# Values of transverse speed of sound, maximum zone-centre phonon frequency without LO shift and shear modulus in crystals of space group P3m1 that contain sulfur

Below are 10 crystals of space group P3m1 that contain sulfur with their transverse speed of sound, maximum zone-centre phonon frequency without LO shift and shear modulus, each calculated with Stillinger-Weber using LAMMPS.

```
crystal     transverse speed of sound (km/s)  max. phonon at Γ, no LO shift (cm⁻¹)  shear modulus (GPa)
Hg3Te2S                                 1.41                                   320                16.11
Hg6TeSeS4                               1.58                                   341                19.85
Cd3Hg3Se5S                              1.93                                   351                25.62
Cd4TeSeS2                               2.37                                   356                30.44
Cd3SeS2                                 2.70                                   372                37.68
Zn3Cd3Se5S                              2.45                                   420                32.42
Zn5CdTe3S3                              2.50                                   437                32.09
Zn2Cd3HgS6                              2.66                                   445                36.68
Zn2HgS3                                 2.21                                   458                27.03
Zn4SeS3                                 2.54                                   465                28.48
```

In most pairs of crystals, the one with the higher shear modulus also has the higher transverse speed of sound. One exception involves Zn3Cd3Se5S and Zn4SeS3. The shear modulus of Zn3Cd3Se5S (32.42 GPa) exceeds that of Zn4SeS3 (28.48 GPa), while its transverse speed of sound (2.45 km/s) is lower than that of Zn4SeS3 (2.54 km/s). At 37.68 GPa, the shear modulus of Cd3SeS2 is the highest in the table. The lowest shear modulus belongs to Hg3Te2S, with 16.11 GPa. Among the crystals that contain cadmium, 6 in number, the shear modulus averages 32.49 GPa. Among the rest it averages 22.87 GPa.